## Computed elastic constant C11, entropy at 298 K, product of resistivity and mean free path and minimum optical phonon frequency of crystals of the Cu3Au type

This table holds calculated elastic constant C11, entropy at 298 K, product of resistivity and mean free path and minimum optical phonon frequency for 10 crystals of the Cu3Au type. The calculations used PBEsol and were run in VASP 6.6.1.

| crystal | C11 (GPa) | entropy at 298 K (J/(K·mol of atoms)) | resistivity × mean free path (×10⁻¹⁶ Ω m²) | min. optical phonon at Γ (cm⁻¹) |
|---|---|---|---|---|
| LaPd3 | 193.53 | 41 | 18.6 | 103.09 |
| LaIn3 | 97.40 | 47 | 12.0 | 74.11 |
| ScPd3 | 228.76 | 35 | 11.1 | 140.23 |
| LuPt3 | 303.49 | 40 | 10.4 | 121.81 |
| Ag3Au | 158.90 | 42 | 9.1 | 104.23 |
| Cu3Pt | 243.55 | 34 | 8.7 | 143.78 |
| Cu3Pd | 217.61 | 33 | 8.0 | 154.34 |
| CuMo3 | 293.34 | 31 | 7.2 | 194.83 |
| AgPt3 | 307.98 | 39 | 6.7 | 125.19 |
| PdRu3 | 492.05 | 32 | 4.1 | 141.22 |

The entropy at 298 K and the minimum optical phonon frequency tend to move in opposite directions in this set. Ag3Au does not follow this: its entropy at 298 K is higher than that of LaPd3 (42 J/(K·mol of atoms) against 41 J/(K·mol of atoms)), yet its minimum optical phonon frequency is higher (104.23 cm⁻¹ against 103.09 cm⁻¹). Averaged over the 3 crystals that contain copper, the entropy at 298 K is 33 J/(K·mol of atoms). For the rest it is 39 J/(K·mol of atoms). The entropy at 298 K is highest for LaIn3 (47 J/(K·mol of atoms)) and lowest for CuMo3 (31 J/(K·mol of atoms)).